# Crystals that contain germanium: minimum direct gaps

For 13 crystals that contain germanium, the minimum direct gaps were calculated with LDA in GPAW, and the results are collected in the table. The crystal structures had been relaxed with PBEsol before these calculations. Mean atomic masses are given for reference. They follow from the chemical formulas and are not results of the calculations.

| crystal | structure | mean atomic mass (u) | minimum direct gap (eV) |
|---|---|---|---|
| SiGeSn2O8 | Cmmm | 38.8 | 1.17 |
| Ge3N4 | P6_3/m | 39.1 | 2.15 |
| Ru4Si3Ge | R3 | 70.1 | 0.27 |
| Ge2SnO6 | C222 | 40.0 | 2.44 |
| Ba2GeTe3 | P-3m1 | 121.7 | 0.55 |
| Na2MgGeO4 | C2/m | 25.9 | 2.72 |
| ZnCdGePbO6 | R3 | 55.4 | 0.65 |
| TiGe2O6 | C2 | 32.1 | 4.16 |
| BaGeO3 | R-3m | 51.6 | 2.03 |
| ZnGeN2 | Pna2_1 | 41.5 | 1.95 |
| SiGeO4 | Pc | 27.5 | 4.18 |
| K2Ge2Br3Cl3 | P-4m2 | 57.0 | 0.33 |
| Zr2HfGeO8 | P-4m2 | 46.8 | 1.01 |

The minimum direct gap ranges from 0.27 eV for Ru4Si3Ge to 4.18 eV for SiGeO4. The minimum direct gap and the mean atomic mass broadly move in opposite directions: where the minimum direct gap is larger, the mean atomic mass is mostly lower. One counterexample is Ge2SnO6, whose minimum direct gap of 2.44 eV is larger than that of SiGeSn2O8 (1.17 eV), although its mean atomic mass, 40.0 u, is higher than the 38.8 u of SiGeSn2O8. Taking the 8 crystals that contain oxygen as a group, their mean minimum direct gap is 2.29 eV. The remaining crystals average 1.05 eV.